**Results for crystals that contain bismuth: density, volume per atom and effective hole mass**

For 13 crystals that contain bismuth, the density, volume per atom and effective hole mass were calculated with PBE+D3(BJ) using GPAW, and the table gives the results. Such calculations leave open whether all of these crystals can be made. A few exist only on paper.

| crystal | structure | density (g/cm³) | volume per atom (Å³) | hole mass (mₑ) |
|---|---|---|---|---|
| Bi2Te2S | R3m | 7.693 | 30.4 | 0.147 |
| BiSe2 | C2/m | 7.609 | 26.7 | 0.217 |
| Bi4Te3S3 | Cm | 7.496 | 29.1 | 0.314 |
| NbBiC2 | R3m | 7.416 | 18.2 | 0.612 |
| NbBiC2 | P6_3mc | 7.378 | 18.3 | 0.351 |
| Bi4TeSe2S3 | Cm | 7.318 | 27.6 | 0.257 |
| Bi3SbS6 | R-3m | 6.261 | 25.0 | 0.342 |
| Bi3SbS4Br4 | Pm | 6.218 | 26.6 | 1.029 |
| Sc2BiSbTe2Se4 | Cm | 6.212 | 26.5 | 0.212 |
| BiI3 | R-3 | 5.799 | 42.2 | 1.104 |
| BiSbI6 | R3 | 5.491 | 41.3 | 1.337 |
| YBi2SbS6 | Cm | 5.477 | 24.9 | 0.930 |
| BiSbI6 | P312 | 5.469 | 41.5 | 0.912 |

Crystals with a larger effective hole mass mostly have a lower density. Compare NbBiC2 (R3m) with Sc2BiSbTe2Se4: the effective hole mass is 0.612 mₑ against 0.212 mₑ, while the density is 7.416 g/cm³ against 6.212 g/cm³, so NbBiC2 (R3m) has the higher density despite the larger effective hole mass. Another case runs against the trend. BiI3 has a larger effective hole mass than BiSbI6 (P312), 1.104 mₑ against 0.912 mₑ, but its density of 5.799 g/cm³ is higher than the 5.469 g/cm³ of BiSbI6 (P312). A mean density of 5.855 g/cm³ holds for the 6 crystals that contain antimony. The remaining ones average 7.244 g/cm³. The density ranges from 5.469 g/cm³ for BiSbI6 (P312) to 7.693 g/cm³ for Bi2Te2S.